# Listing of Fermi velocity, volume per atom and density for crystals that contain titanium

The table lists Fermi velocity, volume per atom and density for 9 crystals that contain titanium, calculated with r2SCAN in VASP 6.6.1.

| crystal | mean Fermi velocity (×10⁵ m/s) | volume per atom (Å³) | density (g/cm³) |
|---|---|---|---|
| MgTi2Ga (I-4m2) | 1.82 | 17.098 | 4.61 |
| TiInFeCo (F-43m) | 1.83 | 13.577 | 8.48 |
| TiAlFe2 (Heusler) | 2.15 | 12.148 | 6.37 |
| TiMoSi (half-Heusler) | 2.27 | 17.622 | 5.40 |
| TiGaNi2 (Heusler) | 3.07 | 12.409 | 7.86 |
| TiAl2 (Immm) | 3.50 | 16.102 | 3.50 |
| TiGa3 (I4/mmm) | 5.99 | 15.452 | 6.91 |
| TiWCN (R3m) | 6.46 | 10.094 | 10.60 |
| TiTaN2 (P4/mmm) | 8.82 | 10.153 | 10.50 |

Of all entries, TiAl2 shows the lowest density, 3.50 g/cm³, and TiWCN the highest density, 10.60 g/cm³. A higher density mostly comes with a smaller volume per atom. Exceptions exist, among them TiInFeCo and TiAlFe2. The density of TiInFeCo is higher (8.48 g/cm³ versus 6.37 g/cm³), while its volume per atom is larger (13.577 Å³ versus 12.148 Å³). Heavier atoms make TiInFeCo the denser of the two. Its mean atomic mass is 69 u, compared with 47 u for TiAlFe2. This more than makes up for its larger volume per atom, since density is mean atomic mass over volume per atom.